Mean nearest-neighbour distance, electron affinity and minimum direct gap of films with (110) faces

This brief covers 15 films with (110) faces. For each, it gives mean nearest-neighbour distance, electron affinity and minimum direct gap. The values come from PBEsol calculations run in VASP 6.6.1.

```
crystal,crystal structure,film,mean nearest-neighbour distance (Å),electron affinity (eV),minimum direct gap (eV)
SnPbTe2(110),–,"10 Å, Sn at the surface",3.09,3.855,0.2
GaAlAs2(110),Pmn2_1,3.6 Å,2.43,4.770,0.3
Sn4Pb2Te3Se3(110),P2/m,7.6 Å,2.83,4.357,0.7
Sn7Se5S2(110),C2/m,8.1 Å,2.68,4.148,0.8
AlP(110),zinc blende,9.7 Å,2.34,4.810,1.2
GaAlN2(110),–,"10 Å, Al at the surface",2.05,3.726,1.4
BP(110),–,"10 Å, P at the surface",1.92,5.166,1.5
MgO(110),rock salt,7.4 Å,2.04,2.720,1.9
ZnSe(110),zinc blende,6.1 Å,2.40,3.741,2.0
Al5Ga2N7(110),–,"11 Å, Ga at the surface",1.87,3.591,2.5
MgSe(110),zinc blende,8.4 Å,2.52,3.549,2.8
BN(110),–,"8 Å, B at the surface",1.51,4.256,3.0
ZrO2(110),–,"7 Å, Zr at the surface",2.00,2.659,3.2
Rb3I2Br(110),P4/mmm,9.1 Å,3.59,1.760,3.3
Rb2SiF6(110),Fm-3m,8.9 Å,1.97,1.460,6.6
```

No crystal here exceeds Rb2SiF6(110) in minimum direct gap, at 6.6 eV. None falls below SnPbTe2(110), at 0.2 eV. The trend is negative. A larger electron affinity usually comes with a smaller minimum direct gap.

The trend fails for BP(110) and SnPbTe2(110). By electron affinity, BP(110) is ahead: 5.166 eV against 3.855 eV. By minimum direct gap, the result is larger for BP(110): 1.5 eV against 0.2 eV. Of the crystals listed, 3 contain tin. On average, their minimum direct gap is 0.6 eV. For the others it is 2.5 eV.